### Aluminium vacancies: calculated maximum shift of a host atom, defect formation energy and outward shift of the neighbours

This table lists 9 aluminium vacancies together with their maximum shift of a host atom, defect formation energy and outward shift of the neighbours, each computed with PBE as implemented in VASP 6.6.1.

| crystal | crystal structure | defect | max. shift of a host atom (Å) | defect formation energy (eV) | mean outward shift of neighbours (Å) |
|---|---|---|---|---|---|
| AlGaIn2N4 | Cm | Al vacancy, cell of 31 atoms | 0.5 | 8.335 | 0.36 |
| CaAl2GeC | P3m1 | Al vacancy (4-fold site), cell of 29 atoms | 0.4 | 0.660 | 0.29 |
| SrCaAl2O6 | P4/mmm | Al vacancy, cell of 29 atoms | 0.8 | 11.703 | 0.26 |
| InAlN2 | I-42d | Al vacancy, cell of 31 atoms | 0.3 | 9.111 | 0.28 |
| Al2Ga3InP6 | Pm | Al vacancy (site 1 of 2), cell of 23 atoms | 0.9 | 4.033 | 0.33 |
| AlCu | P-1 | Al vacancy (next to 6 Al and 6 Cu), cell of 29 atoms | 0.2 | 0.992 | -0.06 |
| Al2NiCu | P4/mmm | Al vacancy, cell of 31 atoms | 0.2 | 1.596 | -0.04 |
| AlMo6Si | Pm-3 | Al vacancy, cell of 31 atoms | 0.0 | 3.412 | -0.05 |
| Al2Ga3InN6 | P3m1 | Al vacancy (site 1 of 2), cell of 35 atoms | 0.4 | 8.320 | 0.33 |

Across the table, the outward shift of the neighbours spans from -0.06 Å in the Al vacancy in AlCu up to 0.36 Å in the Al vacancy in AlGaIn2N4. In broad terms, the maximum shift of a host atom tends to be larger where the outward shift of the neighbours is larger.

Comparing the Al vacancy in Al2Ga3InN6 with the Al vacancy in SrCaAl2O6 illustrates a departure from the trend. With an outward shift of the neighbours of 0.33 Å against 0.26 Å, the Al vacancy in Al2Ga3InN6 might be expected to follow the pattern, yet its maximum shift of a host atom of 0.4 Å is smaller than the 0.8 Å found for the Al vacancy in SrCaAl2O6. A mean outward shift of the neighbours of 0.33 Å is obtained for the 4 crystals that contain indium, as opposed to 0.08 Å for the rest of the set. Defect energies are given for neutral defects, taking the pure elements as the reservoirs for exchanged atoms.